We calculate the minimum direct gap and effective hole mass of 10 crystals that contain platinum with PBEsol, using GPAW 26.7.0, and collect the results in the table below. We take the mean atomic mass from the formula, so it does not depend on the calculations.

| crystal | structure | minimum direct gap (eV) | mean atomic mass (u) | hole mass (mₑ) |
|---|---|---|---|---|
| Ca2TiPtO6 | C2/m | 1.2 | 41.9 | 2.79 |
| Ti2Pt2SiGe | R3m | 1.2 | 97.8 | 0.71 |
| Hf2Pt2SeS7 | Cm | 0.8 | 87.5 | 0.50 |
| Cs4PdPtC4 | P-3m1 | 1.5 | 88.1 | 0.47 |
| K2PtCl6 | P4/mnc | 1.7 | 54.0 | 2.65 |
| CsRbPtCl6 | F-43m | 1.9 | 69.6 | 2.94 |
| Rb4TiPtH12 | P-3m1 | 0.9 | 33.2 | 0.87 |
| CsPt2Te3 | R-3m | 0.6 | 151.0 | 0.61 |
| K2PtI6 | P4/mnc | 0.8 | 115.0 | 0.60 |
| LiPt2S3 | R-3m | 0.8 | 82.2 | 0.73 |

In most cases, the crystal with the larger effective hole mass has the lower mean atomic mass. The tendency does not hold for CsRbPtCl6 and Rb4TiPtH12. With an effective hole mass of 2.94 mₑ, CsRbPtCl6 exceeds Rb4TiPtH12 (0.87 mₑ) in this respect, but its mean atomic mass of 69.6 u is higher than that of Rb4TiPtH12, which is 33.2 u. The largest effective hole mass belongs to CsRbPtCl6, with 2.94 mₑ. At the other end, the effective hole mass of Cs4PdPtC4 is smallest, with 0.47 mₑ.